Here is a table of 12 crystals that contain magnesium with their band gap and effective hole mass, all calculated with r2SCAN in VASP 6.6.1.

| crystal | band gap (eV) | hole mass (mₑ) |
|---|---|---|
| Mg6ZnO7 (R-3m) | 4.3 | 1.6 |
| MgAl2N2F2 (F-43m) | 1.6 | 0.9 |
| Mg3Te2Se (P3m1) | 2.5 | 0.6 |
| Mg6Te4SeS (P3) | 2.6 | 0.5 |
| MgS (rock salt) | 3.4 | 0.5 |
| MgCd2SeS2 (Imm2) | 2.1 | 0.5 |
| MgCdSeS (Pmm2) | 2.2 | 0.5 |
| MgGeP2 (Pna2_1) | 1.7 | 0.4 |
| Mg3Zn2CdTe6 (Pm) | 1.8 | 0.3 |
| MgZn3Te2S2 (P3m1) | 1.0 | 0.3 |
| MgCd2Te3 (P3m1) | 1.6 | 0.3 |
| MgZnCd2Hg2Te6 (C2) | 0.8 | 0.2 |

The largest band gap in the table belongs to Mg6ZnO7 (4.3 eV), and the smallest to MgZnCd2Hg2Te6 (0.8 eV). On the whole, the band gap rises along with the effective hole mass: where the effective hole mass is larger, the band gap is usually larger too. MgAl2N2F2 and Mg6Te4SeS are a case where the trend breaks. Although MgAl2N2F2 has the larger effective hole mass, at 0.9 mₑ versus 0.5 mₑ, its band gap is smaller, at 1.6 eV versus 2.6 eV. Mg3Te2Se and MgS are another exception: Mg3Te2Se has the larger effective hole mass of the two (0.6 mₑ against 0.5 mₑ), yet its band gap is smaller, at 2.5 eV compared with 3.4 eV for MgS. It is worth remembering that a calculation of this type cannot say whether a crystal can be made. Some of the ones listed here exist only on paper.